# Data set: maximum gap near the Fermi level and maximum shift of a host atom of point defects in crystals that contain indium

This data set contains 17 point defects in crystals that contain indium. For each, Quantum ESPRESSO 7.5 with PBE provides the calculated maximum gap near the Fermi level and maximum shift of a host atom.

| crystal | crystal structure | defect | max. gap near the Fermi level (eV) | max. shift of a host atom (Å) |
|---|---|---|---|---|
| InAlN2 | Pmc2_1 | Al vacancy, cell of 31 atoms | 0.7 | 0.36 |
| AlGa2InO6 | Cm | Ga vacancy (site 2 of 2), cell of 29 atoms | 1.7 | 0.24 |
| Al3InN4 | P3m1 | O interstitial, cell of 33 atoms | 1.4 | 0.63 |
| AlIn5N6 | P3m1 | N vacancy (site 1 of 6), cell of 35 atoms | 0.3 | 0.37 |
| AlInAs2 | P-4m2 | As-on-Al antisite, +2% biaxial strain in the (001) plane, cell of 32 atoms | 0.4 | 0.13 |
| GaIn5N6 | P3m1 | N vacancy (site 1 of 6), cell of 35 atoms | 0.2 | 0.18 |
| YSc6InN8 | Cmmm | N vacancy (next to 1 In and 5 Sc), cell of 31 atoms | 0.2 | 0.30 |
| AlIn3O6 | R3 | Al-on-In antisite (site 2 of 3), cell of 40 atoms | 1.6 | 0.24 |
| Sc2InN3 | P-3m1 | In vacancy, cell of 23 atoms | 1.4 | 0.11 |
| YAl2InN4 | P3m1 | F interstitial, cell of 33 atoms | 1.6 | 0.12 |
| AlInP2 | R3m | Li interstitial, cell of 29 atoms | 1.4 | 0.07 |
| AlGaIn4P6 | Pm | H interstitial, cell of 25 atoms | 0.7 | 0.48 |
| AlIn3N4 | R3m | N vacancy (site 3 of 4), cell of 31 atoms | 0.6 | 0.15 |
| ZnAlInS4 | R3m | Al-on-Zn antisite, cell of 28 atoms | 1.4 | 0.27 |
| YSc2InN4 | C2/m | N vacancy (next to 2 In, 3 Sc and 1 Y), cell of 31 atoms | 0.5 | 0.16 |
| YScInN3 | Pmmm | Sc vacancy, cell of 23 atoms | 1.8 | 0.28 |
| AlGa3In2N6 | Cm | Al-on-Ga antisite (site 2 of 3), cell of 36 atoms | 1.1 | 0.06 |

The O interstitial in Al3InN4 has the largest maximum shift of a host atom in the table, at 0.63 Å, and the Al-on-Ga antisite in AlGa3In2N6 has the smallest, at 0.06 Å. The maximum gap near the Fermi level varies without any clear dependence on the maximum shift of a host atom.